**Crystals of space group P-4m2 compared by Fermi velocity and formation energy**

The table lists the Fermi velocity and formation energy of 6 crystals of space group P-4m2, calculated with r2SCAN in VASP.

```
crystal  mean Fermi velocity (×10⁵ m/s)  formation energy (eV/atom)
VWC2                               3.84                        0.16
BSbN2                              4.30                        0.37
HfMoC2                             4.21                       -0.10
Ga2BiAs                           10.36                       -0.17
GePb3                              7.01                        0.23
Al2TeC                             3.71                       -0.15
```

The highest formation energy belongs to BSbN2 (0.37 eV/atom) and the lowest to Ga2BiAs (-0.17 eV/atom). The Fermi velocity and the formation energy appear unrelated for these crystals.